The table lists the mean nearest-neighbour distance and lattice parameter c of 10 crystals of the NiAs type that contain phosphorus, calculated with PET-OMat-S in UPET.

| crystal | mean nearest-neighbour distance (Å) | c (Å) |
|---|---|---|
| AlP | 2.5286 | 5.85 |
| CrP | 2.3253 | 6.02 |
| InP | 2.7884 | 6.64 |
| SnP | 2.8185 | 6.84 |
| VP | 2.3909 | 6.28 |
| CoP | 2.2945 | 4.86 |
| BP | 2.1810 | 5.03 |
| MoP | 2.4634 | 6.46 |
| NbP | 2.5543 | 6.76 |
| WP | 2.4701 | 6.50 |

With 2.8185 Å, SnP showed the largest mean nearest-neighbour distance of all entries. At the other end, the mean nearest-neighbour distance of BP was 2.1810 Å. A tendency was seen for the mean nearest-neighbour distance to be larger in crystals with a larger lattice parameter c.

An exception was VP, whose lattice parameter c of 6.28 Å exceeded the 5.85 Å of AlP, while its mean nearest-neighbour distance of 2.3909 Å was smaller than the 2.5286 Å of AlP. The mean nearest-neighbour distance rose steadily down the group, as shown by the series CrP 2.3253 Å, MoP 2.4634 Å, WP 2.4701 Å.